The surface energy and mean nearest-neighbour distance below were calculated for 15 films that contain silicon with MACE-MPA-0, using MACE 0.3.16.

| crystal | crystal structure | film | surface energy (J/m²) | mean nearest-neighbour distance (Å) |
|---|---|---|---|---|
| NbSi2BiO8(100) | I-4m2 | 3.4 Å | 0.636 | 1.74 |
| Hf3SiO8(010) | Cmmm | 9.9 Å | 0.791 | 1.89 |
| Ta2NbSi6(001) | C222 | 13.2 Å | 1.945 | 2.60 |
| Si5C3(11-20) | P3m1 | 4.8 Å | 1.613 | 1.84 |
| SnSiO4(100) | Pmn2_1 | 5.9 Å | 0.584 | 1.78 |
| Ni3Si2Ge(001) | Pmmn | 4.8 Å | 1.386 | 2.30 |
| CoPtSi2(001) | P2_1 | 4.8 Å | 0.814 | 2.37 |
| FeCoSi4(11-20) | R-3m | 5.6 Å | 1.515 | 2.30 |
| TaNiSi2(100) | Pmn2_1 | 6.1 Å | 1.470 | 2.39 |
| ScIrSi3(100) | I4mm | 8.1 Å | 1.192 | 2.44 |
| La2CdSi(010) | Amm2 | 6.8 Å | 0.822 | 2.96 |
| SiO2(0001) | P3_221 | 10.9 Å | 2.201 | 1.60 |
| Al2SiGeO7(010) | Cm | 7.8 Å | 1.585 | 1.73 |
| NbWSi2Ge2(010) | Amm2 | 4.7 Å | 1.452 | 2.58 |
| HfTiSiGe(010) | Pm | 5.5 Å | 1.655 | 2.56 |

Mean nearest-neighbour distance ranges from 1.60 Å for SiO2(0001) to 2.96 Å for La2CdSi(010). The mean nearest-neighbour distance does not follow the surface energy in any clear way. CoPtSi2(001) and La2CdSi(010) have nearly the same surface energy (0.814 J/m² and 0.822 J/m²) but clearly different mean nearest-neighbour distances (2.37 Å and 2.96 Å).